# Computed mean nearest-neighbour distance and minimum direct gap, crystals that contain osmium

For 10 crystals that contain osmium, the table gives the mean nearest-neighbour distance and minimum direct gap as calculated with PBE in GPAW. We take the mean atomic mass from the formula, not from the calculations.

| crystal | structure | mean atomic mass (u) | mean nearest-neighbour distance (Å) | minimum direct gap (eV) |
|---|---|---|---|---|
| OsSnTe | Pmn2_1 | 145.5 | 2.6374 | 0.757 |
| OsSnSe | Pmn2_1 | 129.3 | 2.5176 | 0.850 |
| OsSe2 | Pnnm | 116.1 | 2.4740 | 0.716 |
| OsSnS | Pmn2_1 | 113.7 | 2.4325 | 0.892 |
| OsSi | P2_13 | 109.2 | 2.3916 | 0.553 |
| RuOsAs4 | P2/m | 98.5 | 2.4651 | 0.769 |
| Ba2OsH6 | Fm-3m | 52.3 | 1.9913 | 2.212 |
| Sr2OsH6 | Fm-3m | 41.3 | 1.9488 | 2.473 |
| Ca2OsH6 | Fm-3m | 30.7 | 1.9089 | 2.694 |
| Mg2OsH6 | Fm-3m | 27.2 | 1.8417 | 3.356 |

Of all crystals in the table, OsSnTe has the largest mean nearest-neighbour distance (2.6374 Å) and Mg2OsH6 the smallest (1.8417 Å). Most crystals that have a larger mean nearest-neighbour distance also show a higher mean atomic mass. The tendency does not hold for RuOsAs4 and OsSnS. With 2.4651 Å against 2.4325 Å, RuOsAs4 has the larger mean nearest-neighbour distance, yet its mean atomic mass (98.5 u) is lower than that of OsSnS (113.7 u). The series Mg2OsH6 1.8417 Å, Ca2OsH6 1.9089 Å, Sr2OsH6 1.9488 Å, Ba2OsH6 1.9913 Å replaces one element by the next one down its group, and the mean nearest-neighbour distance grows each time.